## Density of states near the Fermi level and work function of single layers

What we had here were 14 single layers, and for each of them we calculated the density of states near the Fermi level and work function with optB86b-vdW, using VASP 6.6.1. The geometries came from an earlier relaxation with PBEsol.

```
crystal,DOS within 0.2 eV of the Fermi level (states/eV per atom),work function (eV)
CrNiS2Br2,0.44,5.7
SnTe5,0.42,5.0
CoPtBr4,1.19,5.1
CoPdBr4,1.38,5.5
MnFeP2S6,0.78,5.2
SnCl5,0.76,7.0
MnFeP2Te6,0.39,4.6
VClO,0.78,5.4
NbMoS4,0.49,6.2
MnFeP2Se6,0.72,4.9
MnPSe3,0.42,4.9
MnPTe3,0.74,4.5
TiClO,0.50,5.3
VMoS4,0.54,6.1
```

- Here density of states near the Fermi level did not follow work function in either direction in any clear way.
- For work function, the range ran from 4.5 eV for MnPTe3 up to 7.0 eV for SnCl5.
- SnTe5 had a work function of 5.0 eV and CoPtBr4 one of 5.1 eV, nearly equal, yet the density of states near the Fermi level of SnTe5 was 0.42 states/eV per atom and that of CoPtBr4 was 1.19 states/eV per atom.
- Among the 5 crystals that contain phosphorus, the average work function was 4.8 eV, against 5.7 eV among all the others.